For 11 crystals of space group C2/m I ran PBEsol calculations in VASP to get the linear thermal expansion coefficient at 300 K and Debye temperature. The values are in the table.

| crystal | linear thermal expansion at 300 K (×10⁻⁶/K) | elastic Debye temperature (K) |
|---|---|---|
| GaIn2Cu3O6 | 4.79 | 378 |
| TaSb2 | 7.51 | 321 |
| TiO2 | 3.35 | 609 |
| Ca6AsP2I3 | 18.95 | 267 |
| ScAlN2 | 5.98 | 703 |
| CsK2La3S6 | 15.22 | 258 |
| NbAs2 | 6.86 | 453 |
| Al2GaCu3O6 | 6.42 | 564 |
| Na3LuY2S6 | 17.13 | 342 |
| La4SeSO4 | 9.39 | 357 |
| BaSrCd4As4 | 14.35 | 242 |

I see a tendency for the Debye temperature to be lower where the linear thermal expansion coefficient at 300 K is larger. Compare Ca6AsP2I3 and BaSrCd4As4. The linear thermal expansion coefficient at 300 K of Ca6AsP2I3 is larger (18.95 ×10⁻⁶/K against 14.35 ×10⁻⁶/K), and still its Debye temperature is higher (267 K against 242 K).